For 12 crystals of space group P-3m1, we calculated the Grüneisen parameter, heat capacity at 300 K and bulk modulus with PBEsol, using VASP, and gathered the results in the table.

```
crystal   Grüneisen parameter at 300 K  isobaric heat capacity at 300 K (J/(K·mol of atoms))  bulk modulus (GPa)
Cs2RbI3                           2.26                                                    28                13.0
BaCd2As2                          1.46                                                    25                51.5
SnPb2S3                           2.41                                                    25                59.9
SrZn2As2                          1.42                                                    24                61.0
NiCuSb2                           1.94                                                    25               108.9
SrZn2N2                           1.64                                                    22               122.2
Sc3AuPt2                          2.49                                                    25               138.6
ZnBe2Cu3                          1.92                                                    23               148.0
Cu3Pt2                            1.52                                                    25               168.3
YSc2N3                            1.82                                                    20               194.2
Al3Rh2Ru                          1.82                                                    22               217.9
Al3RhRu2                          1.81                                                    23               218.9
```

No crystal in the table exceeds the bulk modulus of Al3RhRu2, at 218.9 GPa, and none falls below that of Cs2RbI3, at 13.0 GPa. Crystals with a higher heat capacity at 300 K tend to have a lower bulk modulus, though not in every case. The trend does not hold for Sc3AuPt2 and SrZn2As2. With 25 J/(K·mol of atoms) against 24 J/(K·mol of atoms), Sc3AuPt2 is the one whose heat capacity at 300 K is higher, but its bulk modulus is higher (138.6 GPa against 61.0 GPa).